**Computed ionisation energy and minimum direct gap for a set of films that contain magnesium**

Table 1 gives calculated values of ionisation energy and minimum direct gap for 11 films that contain magnesium. The calculations used PBEsol+D3 and were run in SIESTA. The atomic positions and cell shapes had been optimised with PBEsol in advance.

```
crystal	crystal structure	film	ionisation energy (eV)	minimum direct gap (eV)
Na2MgCl4(100)	Pbam	13.7 Å	6.48	4.119
Mg3ZnS4(11-20)	R-3m	3.6 Å	6.24	3.432
MgZnCd2S4(010)	Cm	4.0 Å	6.40	3.056
MgZnTe2(11-20)	R3m	8.8 Å	5.52	2.370
MgSiN2(100)	Pna2_1	7.9 Å	4.69	2.332
MgZn5O6(10-10)	P31m	4.9 Å	5.93	2.184
Mg2HgTe2Se(100)	Imm2	6.7 Å	5.38	1.839
MgZn4S5(100)	I-4	17.1 Å	5.89	1.667
MgCd3S4(010)	P2_1/m	3.8 Å	5.45	1.363
Mg3P2(11-20)	P-3m1	8.3 Å	4.22	0.967
MgZnO2(10-10)	R-3m	5.2 Å	3.89	0.705
```

- At 6.48 eV, the ionisation energy of Na2MgCl4(100) is the highest in the set. At 3.89 eV, that of MgZnO2(10-10) is the lowest.
- The data show a tendency for the ionisation energy and the minimum direct gap to move together. A crystal with a higher ionisation energy mostly has a larger minimum direct gap.
- One exception concerns MgZn4S5(100) and MgSiN2(100). Of the two, MgZn4S5(100) has the higher ionisation energy, at 5.89 eV compared with 4.69 eV. Its minimum direct gap of 1.667 eV is nevertheless smaller than the 2.332 eV found for MgSiN2(100).
- Crystals that contain sulfur number 4 in this table. Their mean ionisation energy is 6.00 eV, compared with 5.16 eV for the others.